## Table of defect formation energy and outward shift of the neighbours for point defects in crystals that contain antimony

All values in the table were calculated with PBE+D3(BJ) using the unnamed plane-wave code. They cover the defect formation energy and outward shift of the neighbours of 12 point defects in crystals that contain antimony.

\begin{tabular}{lrrrr}
\hline
crystal & crystal structure & defect & defect formation energy (eV) & mean outward shift of neighbours (Å) \\
\hline
BiSb3Te4S2 & R3m & S-on-Te antisite (site 3 of 4), cell of 30 atoms & -0.28 & -0.103 \\
Bi3SbTe6 & Pm & Te vacancy (site 2 of 6), cell of 29 atoms & 1.92 & -0.138 \\
Sb4As3Br3 & C2/m & Br-on-As antisite (3-fold site), cell of 40 atoms & -0.36 & 0.293 \\
BiSb5Te9 & Cm & Bi-on-Sb antisite (site 4 of 5), cell of 30 atoms & -0.25 & 0.053 \\
BiSbTe3 & Cm & Bi-on-Te antisite (site 2 of 9), cell of 40 atoms & 1.00 & -0.018 \\
Sb2Se3 & Pnma & Sb vacancy (5-fold site), cell of 39 atoms & 2.83 & -0.067 \\
Sb2SeSI2 & P2\_1/m & Se-on-S antisite, cell of 24 atoms & 0.23 & 0.042 \\
BiSbTe2Se & C2/m & Se vacancy, cell of 29 atoms & 2.04 & -0.111 \\
Bi2Sb4Te9 & Cm & Te vacancy (site 6 of 9), cell of 29 atoms & 1.84 & -0.151 \\
Sb2Te3 & R-3m & Sb vacancy, cell of 34 atoms & 1.28 & -0.050 \\
Sb4Te3S3 & P1 & S-on-Sb antisite (next to 2 S and 4 Te), cell of 40 atoms & 1.09 & 0.044 \\
BiSb3Te5Se & R3m & Te vacancy (site 3 of 5), cell of 29 atoms & 1.40 & -0.218 \\
\hline
\end{tabular}

A higher defect formation energy mostly goes with a smaller outward shift of the neighbours. Compare the Sb vacancy in Sb2Se3 and the Te vacancy in BiSb3Te5Se: defect formation energy 2.83 eV and 1.40 eV, outward shift of the neighbours −0.067 Å and −0.218 Å. Despite the higher defect formation energy, the Sb vacancy in Sb2Se3 has the larger outward shift of the neighbours. In the table, the Te vacancy in BiSb3Te5Se has the smallest outward shift of the neighbours, −0.218 Å, and the Br-on-As antisite in Sb4As3Br3 the largest, 0.293 Å.

Charge state: neutral. Reservoir for exchanged atoms: the pure elements.